Unnamed-code calculations at the rVV10 level gave the maximum zone-centre phonon frequency without LO shift, minimum optical phonon frequency and minimum direct gap of the 17 crystals that contain arsenic listed here. No calculation enters the mean atomic mass, which follows from the formula.

\begin{tabular}{lrrrrr}
\hline
crystal & structure & max. phonon at Γ, no LO shift (cm⁻¹) & mean atomic mass (u) & min. optical phonon at Γ (cm⁻¹) & minimum direct gap (eV) \\
\hline
B6AsN5 & R32 & 1419.1 & 17 & -199.74 & 1.6 \\
As2H2C9S2Cl2 & P-1 & 3104.0 & 23 & 30.74 & 0.9 \\
AlB2AsN2 & Cm & 1184.2 & 25 & -76.93 & 1.4 \\
AlB3As2N2 & Pmm2 & 1339.1 & 30 & -207.03 & 1.0 \\
GaAsP2S6 & R3 & 510.1 & 40 & 35.23 & 1.3 \\
AlB5As6 & P-62m & 829.3 & 44 & -134.87 & 0.6 \\
AsS2 & C2/m & 448.4 & 46 & -110.87 & 1.2 \\
As2S3 & C2/m & 322.8 & 49 & 57.39 & 1.0 \\
Ge3As2P & C2/m & 333.7 & 66 & 58.26 & 0.2 \\
AsTeS2 & P1 & 333.7 & 67 & 41.42 & 0.6 \\
As2Se3 & C2/m & 227.3 & 77 & 44.99 & 0.5 \\
As2Te2Se & R-3m & 203.2 & 97 & 38.44 & 0.2 \\
ScPbAsBr2 & P-6m2 & 305.7 & 97 & -77.50 & 0.8 \\
As2Te3 & C2/m & 180.7 & 107 & 38.27 & 0.4 \\
ScPbAsI2 & P-6m2 & 290.4 & 116 & -69.21 & 0.8 \\
YPbAsI2 & P-6m2 & 254.4 & 125 & -80.43 & 0.6 \\
LuPbAsI2 & P-6m2 & 231.4 & 142 & -65.32 & 0.8 \\
\hline
\end{tabular}

Moving one element down its group gives As2S3 1.0 eV, As2Se3 0.5 eV, As2Te3 0.4 eV. The minimum direct gap falls throughout. The minimum direct gap tends to be larger where the maximum zone-centre phonon frequency without LO shift is higher. Ge3As2P runs against this: its maximum zone-centre phonon frequency without LO shift is higher than that of LuPbAsI2 (333.7 cm⁻¹ against 231.4 cm⁻¹), but its minimum direct gap is smaller (0.2 eV against 0.8 eV). Another pair runs against the tendency: AlB5As6 has the higher maximum zone-centre phonon frequency without LO shift (829.3 cm⁻¹, against 322.8 cm⁻¹ for As2S3) but the smaller minimum direct gap (0.6 eV, against 1.0 eV). The minimum direct gap averages 1.3 eV over the 3 crystals that contain nitrogen and 0.7 eV over all others.

Negative entries in the phonon table stand for imaginary frequencies and indicate that the structure is unstable in this form. Some of these crystals exist only on paper, and calculations of this kind cannot show whether all of them can be made.